## Calculated density and volume per atom of crystals of space group I4mm

Listed are 13 crystals of space group I4mm together with their density and volume per atom. The numbers come from calculations with MACE-MPA-0, run in MACE 0.3.16. The mean atomic mass is not a calculated result. It follows directly from the chemical formula.

| crystal | density (g/cm³) | volume per atom (Å³) | mean atomic mass (u) |
|---|---|---|---|
| LaNdCuO4 | 6.82 | 14.29 | 58.67 |
| ScGaInN3 | 6.20 | 12.12 | 45.25 |
| LaMgAlO4 | 4.80 | 12.56 | 36.31 |
| CaYScO4 | 4.13 | 13.65 | 33.99 |
| ZrHfPb3O7 | 8.82 | 15.74 | 83.61 |
| Mn2CoNi2 | 8.68 | 10.95 | 57.24 |
| PbSbBrO2 | 7.08 | 20.67 | 88.17 |
| AlNiCu | 6.84 | 12.07 | 49.74 |
| K2Na2IClO | 2.44 | 29.40 | 43.22 |
| Sr3ZrTiO7 | 4.92 | 14.44 | 42.83 |
| In4Tl4I3Br4Cl | 5.70 | 36.65 | 125.79 |
| YInPdO4 | 6.86 | 12.95 | 53.45 |
| Au3Pt3WMo | 18.06 | 16.73 | 181.99 |

- The highest density in the table belongs to Au3Pt3WMo, at 18.06 g/cm³. At the other end, K2Na2IClO has the lowest density, at 2.44 g/cm³.
- By and large, the density and the mean atomic mass rise together here: where the density is higher, the mean atomic mass is usually higher too.
- There are exceptions, Mn2CoNi2 among them. Its density (8.68 g/cm³) is higher than that of In4Tl4I3Br4Cl (5.70 g/cm³), while its mean atomic mass (57.24 u) is lower than that of In4Tl4I3Br4Cl (125.79 u).
- Although the atoms of In4Tl4I3Br4Cl are heavier than those of Mn2CoNi2, each takes more room (36.65 Å³ against 10.95 Å³). As density is mean atomic mass divided by volume per atom, this makes In4Tl4I3Br4Cl the less dense one.